## Calculated minimum direct gap and effective electron mass of crystals that contain gallium

Here the calculated minimum direct gap and effective electron mass are shown for 9 crystals that contain gallium. The values come from r2SCAN+rVV10 calculations carried out in VASP. Before these calculations, the structures had been relaxed with a different method, PBEsol. The mean atomic mass in the table is not a result of the calculations. It follows directly from the chemical formula.

```
crystal    structure  mean atomic mass (u)  minimum direct gap (eV)  electron mass (mₑ)
ZnGa2GeO6       I4/m                  37.3                      0.7               0.405
ScGa3O6        P-3m1                  35.0                      3.0               0.318
InGaZnO4         R3m                  44.8                      1.7               0.221
YGaN2           R-3m                  46.7                      2.5               0.425
AlGa5As6        P3m1                  68.8                      1.0               0.077
ScGaO3          C2/c                  32.5                      3.4               0.467
LuGa2BiO6      P-3m1                  61.9                      2.7               0.402
Sc2GaInO6      P-6m2                  37.0                      3.2               0.421
AlGa4As5         I-4                  68.0                      1.2               0.066
```

The minimum direct gap mostly runs against the mean atomic mass, so that a higher mean atomic mass tends to come with a smaller minimum direct gap. This does not hold for LuGa2BiO6 and ZnGa2GeO6. Although LuGa2BiO6 has the higher mean atomic mass of the two (61.9 u against 37.3 u), its minimum direct gap is larger, at 2.7 eV against 0.7 eV. Of the crystals in the table, ScGaO3 has the largest minimum direct gap, at 3.4 eV, and ZnGa2GeO6 has the smallest, at 0.7 eV.